**Calculated maximum atomic spin moment, distance to the site's neighbours, maximum gap near the Fermi level and change in volume per atom of point defects in crystals that contain oxygen**

The table below lists maximum atomic spin moment, distance to the site's neighbours, maximum gap near the Fermi level and change in volume per atom for 7 point defects in crystals that contain oxygen, all calculated at the HSE06 level with the unnamed code.

```
crystal	crystal structure	defect	max. spin moment of an atom (μB)	mean distance to neighbours (Å)	max. gap near the Fermi level (eV)	change in volume (%)
HfO2	P4_2/nmc	6.25% W	1.15	2.02	3.14	-0.82
LiNbO3	R-3	Ru-doped, cell of 40 atoms	1.72	1.95	3.13	-0.79
TiO2	Pnma	6.25% Sb	0.35	1.97	2.98	1.31
In2Si2O7	C2/m	B-doped, cell of 44 atoms	0.65	1.48	2.44	-1.36
Al4Bi2O9	Pbam	Ge-doped, cell of 30 atoms	0.18	1.94	1.97	-1.05
MoBi6O12	R-3	Ge-doped, cell of 57 atoms	0.51	2.45	1.92	0.74
In2O3	R-3c	25% Li	0.64	2.22	1.45	0.69
```

Crystals with a larger change in volume per atom mostly have a larger distance to the site's neighbours as well, though not in every case. For TiO2 with 6.25% Sb and In2O3 with 25% Li, things go the other way: TiO2 with 6.25% Sb leads in change in volume per atom with 1.31 % against 0.69 %, but its distance to the site's neighbours is smaller, at 1.97 Å compared with 2.22 Å.